Computed values of mean nearest-neighbour distance, maximum zone-centre phonon frequency without LO shift and density for crystals that contain platinum

The table lists the mean nearest-neighbour distance, maximum zone-centre phonon frequency without LO shift and density of 11 crystals that contain platinum, calculated with RPBE in SIESTA 5.4.2.

| crystal | structure | mean nearest-neighbour distance (Å) | max. phonon at Γ, no LO shift (cm⁻¹) | density (g/cm³) |
|---|---|---|---|---|
| PdPtCl8 | Imm2 | 2.3433 | 336 | 3.878 |
| PdPtBr8 | Imm2 | 2.5063 | 221 | 5.190 |
| Al4CoPt | I422 | 2.5702 | 351 | 6.458 |
| Al4NiPt | I422 | 2.5799 | 349 | 6.461 |
| Al2Pt | antifluorite | 2.5979 | 281 | 7.660 |
| Ga2Pt | antifluorite | 2.6331 | 146 | 9.882 |
| PtOsO4 | Cmmm | 1.9717 | 692 | 10.936 |
| NiPtRu2 | P4/mmm | 2.6698 | 208 | 13.630 |
| CoPt | CsCl type | 2.6394 | 169 | 14.900 |
| PdPt3 | Cu3Au type | 2.8148 | 198 | 18.208 |
| Pt3W | I4/mmm | 2.7813 | 170 | 20.338 |

A larger mean nearest-neighbour distance is, for the most part, accompanied by a higher density. Al4CoPt and PtOsO4 depart from this pattern. The mean nearest-neighbour distance is larger for Al4CoPt (2.5702 Å) than for PtOsO4 (1.9717 Å), yet the density of Al4CoPt, at 6.458 g/cm³, is lower than the 10.936 g/cm³ found for PtOsO4.

With RPBE, calculated volumes are usually slightly too large and calculated densities slightly too small.